The table below covers 13 crystals of three elements. For each one it gives the density, volume per atom, formation energy and density of states near the Fermi level as I computed them with PBE+D3(BJ) in GPAW.

```
crystal            density (g/cm³)  volume per atom (Å³)  formation energy (eV/atom)  DOS within 0.2 eV of the Fermi level (states/eV per atom)
Ti3SeS5 (P3m1)               3.850                  18.3                       -1.38                                                       0.21
HfSnS4 (C2/m)                5.276                  22.3                       -1.07                                                       0.07
Ti3AgSe6 (P-3m1)             6.008                  20.0                       -0.96                                                       0.45
TiSnS4 (P2/m)                4.002                  20.4                       -0.91                                                       0.16
NbMnS4 (P-6m2)               4.472                  17.1                       -0.86                                                       0.70
CuBrCl (Cm)                  4.333                  22.9                       -0.50                                                       0.73
ReMoSe4 (Cm)                 8.498                  19.5                       -0.41                                                       0.41
VAsBr (P3m1)                 5.841                  19.5                       -0.35                                                       0.71
Mo2PSe2 (R-3m)               6.971                  18.1                       -0.29                                                       0.83
TaSn2Te6 (P-3m1)             7.649                  28.6                       -0.13                                                       0.64
Hg2PI (P3m1)                 7.256                  32.0                       -0.12                                                       0.06
ReMoTe4 (Cm)                 9.045                  24.2                       -0.06                                                       0.44
LiLuCu2 (Heusler)            7.954                  16.1                       -0.06                                                       0.68
```

As a rough trend, the entries with a higher density also have a higher formation energy. It doesn't hold for every pair. For Ti3AgSe6 I get a density of 6.008 g/cm³ and a formation energy of -0.96 eV/atom, for CuBrCl a density of 4.333 g/cm³ and a formation energy of -0.50 eV/atom, so Ti3AgSe6 has the higher density but its formation energy is lower. I get a mean density of 4.400 g/cm³ for the 4 crystals that contain sulfur and 7.062 g/cm³ for all others. Of all the entries, ReMoTe4 comes out with the highest density (9.045 g/cm³), while the lowest density belongs to Ti3SeS5 (3.850 g/cm³).